For 14 crystals that contain copper, the table gives the density of states near the Fermi level and Fermi velocity as calculated with LDA in Quantum ESPRESSO 7.5. Before these calculations, the structures were relaxed with PBEsol. The mean atomic mass is not a result of the calculations but follows directly from the formula.

\begin{tabular}{lrrrr}
\hline
crystal & structure & DOS within 0.2 eV of the Fermi level (states/eV per atom) & mean Fermi velocity (×10⁵ m/s) & mean atomic mass (u) \\
\hline
NiCuRu2 & R3m & 1.122 & 3.3 & 81.1 \\
AlCoCuRu & P4mm & 1.240 & 2.5 & 62.6 \\
CuTe & rock salt & 0.500 & 9.6 & 95.6 \\
Cu2PF & R-3m & 0.327 & 5.8 & 44.3 \\
CoNi2Cu & I-4m2 & 1.110 & 2.5 & 60.0 \\
Cu3Ir & C2/m & 0.677 & 3.8 & 95.7 \\
NiCu3 & C2/m & 0.511 & 5.1 & 62.3 \\
Al2Cu & CdI2 type & 0.244 & 10.2 & 39.2 \\
CuAu & P4/mmm & 0.306 & 10.7 & 130.3 \\
Cu3Pt & R-3m & 0.334 & 8.7 & 96.4 \\
CoCu3 & C2/m & 0.833 & 3.0 & 62.4 \\
Al2Cu & I4/mmm & 0.361 & 11.6 & 39.2 \\
GaCu2Ir & Heusler & 0.450 & 6.8 & 97.3 \\
CoCu & WC type & 1.119 & 2.9 & 61.2 \\
\hline
\end{tabular}

Of the crystals in the table, AlCoCuRu has the highest density of states near the Fermi level, 1.240 states/eV per atom, and Al2Cu (CdI2 type) the lowest density of states near the Fermi level, 0.244 states/eV per atom. A higher Fermi velocity is, for the most part, accompanied by a lower density of states near the Fermi level. CuTe and Cu2PF depart from this pattern. The Fermi velocity is higher for CuTe (9.6 ×10⁵ m/s) than for Cu2PF (5.8 ×10⁵ m/s), yet the density of states near the Fermi level of CuTe, at 0.500 states/eV per atom, is higher than the 0.327 states/eV per atom found for Cu2PF. The comparison of NiCuRu2 with CoNi2Cu gives one more exception. The Fermi velocity is higher for NiCuRu2 (3.3 ×10⁵ m/s) than for CoNi2Cu (2.5 ×10⁵ m/s), whereas NiCuRu2's density of states near the Fermi level of 1.122 states/eV per atom is higher than the 1.110 states/eV per atom found for CoNi2Cu. The mean density of states near the Fermi level is 1.075 states/eV per atom for the 4 crystals that contain cobalt and 0.483 states/eV per atom for the others.